# Calculated change in volume per atom and density of states near the Fermi level for point defects in crystals that contain sulfur

I ran r2SCAN+D3(BJ) calculations in the unnamed plane-wave code for 8 point defects in crystals that contain sulfur, and the table gives the resulting change in volume per atom and density of states near the Fermi level.

```
crystal	crystal structure	defect	change in volume (%)	DOS within 0.4 eV of the Fermi level (states/eV per atom)
TaS2	R-3m	Te-doped, cell of 24 atoms	3.300	0.45
NbS2	CdI2 type	Sb-doped, cell of 27 atoms	2.779	0.44
Ta2WMoS8	Cm	P-doped, cell of 24 atoms	0.012	0.41
Nb2WMoS8	Pmm2	Sb-doped, cell of 48 atoms	1.022	0.34
NbSnSeS3	Cm	N-doped, cell of 36 atoms	-1.633	0.22
Hf2TaSnS8	P3m1	Sb-doped, cell of 48 atoms	0.601	0.20
Zr2HfTe2Se2S2	C2	Sb-doped, cell of 27 atoms	-0.634	0.20
TaW3Te2S6	P3m1	Cl-doped, cell of 36 atoms	-0.406	0.16
```

Crystals with a higher density of states near the Fermi level mostly had a larger change in volume per atom as well. One exception was N-doped NbSnSeS3: its density of states near the Fermi level was higher than that of Cl-doped TaW3Te2S6 (0.22 states/eV per atom against 0.16 states/eV per atom), yet its change in volume per atom was smaller (-1.633 % against -0.406 %).